### Computed maximum shift of a host atom and defect formation energy of arsenic interstitials

The data cover 17 arsenic interstitials. Their maximum shift of a host atom and defect formation energy were computed in UPET at the PET-OMat-S level.

```
crystal       crystal structure                             defect  max. shift of a host atom (Å)  defect formation energy (eV)
InPd5As                  P4/mmm  As interstitial, cell of 29 atoms                           0.13                           1.6
CaFe2As2                 I4/mmm  As interstitial, cell of 26 atoms                           0.60                           3.8
Ti4As3                    I-43d  As interstitial, cell of 29 atoms                           0.79                           4.6
ScAlInAs3                  P3m1  As interstitial, cell of 25 atoms                           0.80                           1.3
In6SbAs2P3                   Cm  As interstitial, cell of 25 atoms                           0.86                           2.4
Al4SbAs2P                    Pm  As interstitial, cell of 33 atoms                           0.87                           2.5
Ga2AsP                     P3m1  As interstitial, cell of 37 atoms                           0.92                           3.3
In2AsP                    P-4m2  As interstitial, cell of 33 atoms                           1.17                           2.4
Sr2As                    I4/mmm  As interstitial, cell of 31 atoms                           1.21                          -0.9
ZrPdAs                    P-62m  As interstitial, cell of 28 atoms                           1.23                           3.3
MgSnAs2                   I-42d  As interstitial, cell of 33 atoms                           1.36                           1.7
AlAs                   wurtzite  As interstitial, cell of 49 atoms                           1.37                           2.8
AlGa4InAs6                 P3m1  As interstitial, cell of 37 atoms                           1.42                           2.4
Al3Ga2Sb2As3                R3m  As interstitial, cell of 31 atoms                           1.49                           2.2
AlB2Sb2As                  P3m1  As interstitial, cell of 25 atoms                           1.51                           3.5
Al5GaAs6                   C2/m  As interstitial, cell of 37 atoms                           1.98                           1.0
GaB6As                       C2  As interstitial, cell of 33 atoms                           2.19                           1.7
```

In this table, the maximum shift of a host atom does not follow the defect formation energy in any clear way. All defects are neutral. Their energies refer to atoms exchanged with the pure elements.